Below are the lattice parameter a and band gap of 6 crystals of space group P-4m2. All values were calculated with revPBE+D3(BJ), using GPAW 26.7.0.

| crystal | a (Å) | band gap (eV) |
|---|---|---|
| BeHgS2 | 3.6472 | 1.273 |
| Ga4P3N | 3.7203 | 0.622 |
| MgHgS2 | 4.1085 | 1.362 |
| CdHgS2 | 4.1561 | 0.459 |
| In2AsP | 4.2210 | 0.288 |
| Hg2SeS | 4.2645 | 0.000 |

A larger lattice parameter a generally goes with a smaller band gap. Compare MgHgS2 with BeHgS2: the lattice parameter a is 4.1085 Å and 3.6472 Å, so MgHgS2 has the larger lattice parameter a. The band gap of MgHgS2 (1.362 eV) is nevertheless larger than that of BeHgS2 (1.273 eV). The largest lattice parameter a belongs to Hg2SeS (4.2645 Å), the smallest lattice parameter a to BeHgS2 (3.6472 Å).

Calculated with revPBE+D3(BJ), band gaps usually come out smaller than measured.